This table reports calculated Grüneisen parameter, entropy at 298 K, heat capacity at 300 K and maximum zone-centre phonon frequency without LO shift for 10 crystals of three elements. All values come from PET-OMAD-S calculations performed in UPET.

| crystal | structure | Grüneisen parameter at 300 K | entropy at 298 K (J/(K·mol of atoms)) | isobaric heat capacity at 300 K (J/(K·mol of atoms)) | max. phonon at Γ, no LO shift (cm⁻¹) |
|---|---|---|---|---|---|
| ScInAg2 | Heusler | 2.2 | 42 | 25 | 201 |
| LuNiSb | half-Heusler | 1.7 | 37 | 24 | 184 |
| Ca2AsI | R-3m | 1.6 | 40 | 25 | 220 |
| B2PN | P3m1 | 1.1 | 9 | 13 | 964 |
| Al6PN5 | P31m | 0.9 | 13 | 17 | 719 |
| CdSnF6 | R-3 | 0.7 | 29 | 22 | 585 |
| ScInN2 | P-4m2 | 0.6 | 20 | 19 | 585 |
| ScInN2 | P3m1 | 0.6 | 20 | 19 | 574 |
| In4BiP3 | I-42m | 0.5 | 37 | 23 | 316 |
| Lu2Si2O7 | C2/m | −0.3 | 19 | 18 | 1082 |

For most pairs of crystals in the table, the one with the higher heat capacity at 300 K has the lower maximum zone-centre phonon frequency without LO shift. An exception is Ca2AsI. Its heat capacity at 300 K (25 J/(K·mol of atoms)) is higher than that of LuNiSb (24 J/(K·mol of atoms)), yet its maximum zone-centre phonon frequency without LO shift, 220 cm⁻¹, is higher than the 184 cm⁻¹ of LuNiSb.